### Screening of films with (010) faces by electron affinity, ionisation energy, minimum direct gap and mean nearest-neighbour distance

This table brings together the electron affinity, ionisation energy, minimum direct gap and mean nearest-neighbour distance of 7 films with (010) faces. The numbers come from calculations with LDA in Quantum ESPRESSO 7.5.

\begin{tabular}{lrrrrrr}
\hline
crystal & crystal structure & film & electron affinity (eV) & ionisation energy (eV) & minimum direct gap (eV) & mean nearest-neighbour distance (Å) \\
\hline
Pb2SeS(010) & C2/m & 4.2 Å & 3.47 & 5.0 & 1.6 & 2.72 \\
AlInCu2O4(010) & C2/m & 7.5 Å & 4.52 & 4.8 & 0.3 & 1.84 \\
TiO2(010) & Pnma & 9.2 Å & 4.60 & 7.6 & 3.2 & 1.81 \\
ZrPbS3(010) & Pnma & 7.4 Å & 4.61 & 6.1 & 1.5 & 2.45 \\
ZrTiO4(010) & Pc & 4.9 Å & 4.67 & 8.0 & 3.3 & 1.89 \\
NbAlO4(010) & Cmmm & 9.7 Å & 5.94 & 7.4 & 1.4 & 1.88 \\
TiSiO4(010) & Cmmm & 6.2 Å & 6.63 & 8.0 & 1.4 & 1.77 \\
\hline
\end{tabular}

There is a general tendency for a higher ionisation energy to come with a larger electron affinity, with some exceptions. An exception to this trend shows up with AlInCu2O4(010) and Pb2SeS(010). Although AlInCu2O4(010) has the larger electron affinity of the two (4.52 eV against 3.47 eV), its ionisation energy is lower, at 4.8 eV against 5.0 eV.